# A look at distance to the site's neighbours and change in volume per atom in germanium-doped crystals

What follows are the calculated distance to the site's neighbours and change in volume per atom of 8 germanium-doped crystals. The method was PBEsol, and the program was GPAW.

| crystal | crystal structure | defect | mean distance to neighbours (Å) | change in volume (%) |
|---|---|---|---|---|
| LiAl2Rh | Heusler | Ge-doped, cell of 32 atoms | 2.5716 | -0.049 |
| Li6BiSb | R-3m | Ge-doped, −0.5% biaxial strain in the (0001) plane, cell of 32 atoms | 2.7292 | -0.557 |
| GaAs | wurtzite | Ge-doped, cell of 36 atoms | 2.4957 | 0.969 |
| Ga4SbAs3 | P3m1 | Ge-doped, cell of 32 atoms | 2.5684 | 0.553 |
| TaMnSi | P-62m | Ge-doped, cell of 27 atoms | 2.4758 | 0.600 |
| Al2Ga3SbAs4 | R3m | Ge-doped, cell of 30 atoms | 2.5204 | 0.656 |
| In3SbP2 | P3m1 | Ge-doped, +2% biaxial strain in the (0001) plane, cell of 24 atoms | 2.6206 | -0.341 |
| In2AsP | P3m1 | Ge-doped, cell of 36 atoms | 2.5928 | 0.576 |

There is a clear tendency here. The change in volume per atom is usually smaller when the distance to the site's neighbours is larger. The tendency does not hold for Ge-doped GaAs and Ge-doped TaMnSi. Of the two, Ge-doped GaAs has the larger distance to the site's neighbours, at 2.4957 Å compared with 2.4758 Å. But its change in volume per atom of 0.969 % is larger than the 0.600 % of Ge-doped TaMnSi. Crystals that contain antimony number 4 here. They have a mean distance to the site's neighbours of 2.6097 Å, while the others have one of 2.5340 Å.